For 10 crystals that contain tantalum we ran LDA calculations in SIESTA. The table shows the resulting band gap and volume per atom.

```
crystal            band gap (eV)  volume per atom (Å³)
Ta3Rh (Pm-3n)               0.00                  16.3
Na3TaNb2O9 (Amm2)           1.87                  12.1
Ba2TaBiO6 (C2/m)            2.32                  15.2
TaPO4 (Cmmm)                0.00                   9.3
Y2TaNbO8 (P2)               3.45                  11.7
TiTaC2 (P4/mmm)             0.00                  10.3
TaReSe4 (P2/m)              0.00                  19.8
LiTaO2 (P6_3/mmc)           1.93                   9.1
KTaO3 (Pnma)                1.81                  14.4
TaNb3C4 (Pm-3m)             0.00                  10.8
```

In this table there is no clear relation between band gap and volume per atom. Taking only the 6 crystals that contain oxygen, the mean band gap comes to 1.90 eV. The rest of the table gives 0.00 eV. As a rule, LDA underestimates band gaps relative to measurement. A calculated crystal is not always one that can be made. Some of the crystals here exist only on paper, and calculations like these cannot settle the question.